Computed formation energies for a set of crystals that contain silicon

This table contains 11 crystals that contain silicon. Their formation energies were not taken from experiment but calculated with r2SCAN in VASP 6.6.1. No calculation is required for the mean atomic mass, which is fixed by the formula.

\begin{tabular}{lrrr}
\hline
crystal & structure & formation energy (eV/atom) & mean atomic mass (u) \\
\hline
TaWSi2Ge2 & Cm & -0.153 & 94.37 \\
Hf2Co4SiGe3 & Amm2 & -0.447 & 83.87 \\
BaPdSiGe2 & I4mm & -0.553 & 83.42 \\
Cd3SiO & Pm-3m & 0.011 & 76.26 \\
TiTaSi2 & P2\_1/m & -0.622 & 71.25 \\
Ni3PdSi4 & Pm & -0.464 & 49.35 \\
Co3NiSi3Ge & Pm & -0.358 & 49.05 \\
TaNb3Si2C6 & P3m1 & -0.090 & 48.99 \\
Cu3Si2GeP6 & C2 & -0.172 & 42.11 \\
SnSiO4 & Pc & -2.239 & 35.13 \\
Si6SnC3 & Cm & 0.497 & 32.33 \\
\hline
\end{tabular}

Of all entries, Si6SnC3 has the highest formation energy, at 0.497 eV/atom, and SnSiO4 the lowest, at −2.239 eV/atom. No clear relation between the formation energy and the mean atomic mass is seen in this table.